**Computed maximum zone-centre phonon frequency without LO shift, minimum optical phonon frequency, volume per atom and formation energy of crystals that contain molybdenum**

This table gives calculated values of the maximum zone-centre phonon frequency without LO shift, minimum optical phonon frequency, volume per atom and formation energy for 11 crystals that contain molybdenum. All values come from PET-MAD-S 1.6 calculations run in UPET 0.3.1.

```
crystal            max. phonon at Γ, no LO shift (cm⁻¹)  min. optical phonon at Γ (cm⁻¹)  volume per atom (Å³)  formation energy (eV/atom)
Mo2Si3Ge (P4mm)                                   430.9                            166.0                  13.7                      −0.356
Nb3Mo (Fm-3m)                                     202.5                            160.4                  17.5                      −0.033
ThMoB4 (Cmmm)                                     859.4                            117.8                  11.2                      −0.659
WMoC (P2_1/c)                                     686.6                             96.3                  12.4                      −0.103
Al3CuIrMo3 (P3m1)                                 365.8                             91.5                  15.6                      −0.164
PtMo (Pmma)                                       215.8                             91.2                  15.1                      −0.342
Nb4W3Mo (Pm)                                      204.7                             82.8                  16.9                      −0.037
Nb5MoP3C3 (P3m1)                                  637.5                             70.0                  13.4                      −0.621
Ti4Mo2CN (P-3m1)                                  625.6                            −48.2                  13.3                      −0.722
NbAl4Mo (P2)                                      374.9                            −93.1                  15.9                      −0.215
WMoN2 (Pnnm)                                      632.3                           −233.2                  10.0                      −0.408
```

As a tendency, a crystal with a larger volume per atom also has a higher formation energy. One exception is Mo2Si3Ge, whose volume per atom of 13.7 Å³ is larger than the 12.4 Å³ of WMoC, whilst its formation energy, −0.356 eV/atom, is lower than −0.103 eV/atom. The tendency is broken once more by Ti4Mo2CN and WMoN2. Although the volume per atom of Ti4Mo2CN is larger (13.3 Å³ against 10.0 Å³), the formation energy of Ti4Mo2CN is lower, with −0.722 eV/atom against −0.408 eV/atom. The highest formation energy in the table belongs to Nb3Mo and the lowest formation energy to Ti4Mo2CN. By convention, the table gives imaginary phonon frequencies as negative values. If such a value occurs, the structure is not stable in this form.